For 12 crystals of space group P3m1, the minimum direct gaps were calculated with revPBE, using FLEUR. The results are given in the table below. Structural relaxation was done in advance with PBEsol, and these calculations start from the relaxed structures. The mean atomic mass column follows from the chemical formula and does not depend on the calculations.

```
crystal    minimum direct gap (eV)  mean atomic mass (u)
LaYO3                         4.52                    55
Ga3AlN4                       2.40                    37
Mg4TeSe3                      1.87                    58
SrGaSiH                       1.26                    47
ZnCdTe2                       0.99                   108
Cd2SeS                        0.94                    84
Mg2HgTe2S                     0.81                    89
ZnSiN2                        0.80                    30
Ga2InAsP2                     0.72                    65
SrGaSnH                       0.70                    69
SrGaGeH                       0.61                    58
SiGe                          0.56                    50
```

The minimum direct gap ranges from 0.56 eV for SiGe to 4.52 eV for LaYO3. Knowing the minimum direct gap of a crystal in this table says little about its mean atomic mass.